**Longitudinal speed of sound, minimum optical phonon frequency, mean nearest-neighbour distance and shear modulus across a set of crystals of three elements**

The table summarizes MACE-MPA-0 results from MACE 0.3.16 for the longitudinal speed of sound, minimum optical phonon frequency, mean nearest-neighbour distance and shear modulus of 9 crystals of three elements.

| crystal | structure | longitudinal speed of sound (km/s) | min. optical phonon at Γ (cm⁻¹) | mean nearest-neighbour distance (Å) | shear modulus (GPa) |
|---|---|---|---|---|---|
| Fe3NiB4 | Imm2 | 7.731 | 166.92 | 1.95 | 140.57 |
| Al2CoRu | P4mm | 6.965 | 70.30 | 2.53 | 115.31 |
| ScGa3O6 | P-3m1 | 7.202 | 93.71 | 1.98 | 75.53 |
| AlCoCu | I4mm | 5.813 | 177.96 | 2.45 | 64.19 |
| Fe5CuRh4 | P4/m | 5.171 | 81.63 | 2.57 | 47.43 |
| Na4RuO4 | I4/m | 4.702 | 138.66 | 2.09 | 25.01 |
| Mg3Cu5O8 | Pm | 5.767 | 69.42 | 1.96 | 22.98 |
| Mg4Se3S5 | P1 | 4.734 | 33.92 | 2.35 | 16.49 |
| GeSnPb2 | P-4m2 | 2.359 | 23.24 | 2.81 | 7.81 |

At one end of the range sits AlCoCu, with a minimum optical phonon frequency of 177.96 cm⁻¹. At the other end is GeSnPb2, with 23.24 cm⁻¹. The shear modulus and the minimum optical phonon frequency tend to rise together, with a higher shear modulus generally accompanied by a higher minimum optical phonon frequency. Al2CoRu does not fit this tendency: its shear modulus is higher than that of Na4RuO4 (115.31 GPa against 25.01 GPa), yet its minimum optical phonon frequency is lower (70.30 cm⁻¹ against 138.66 cm⁻¹).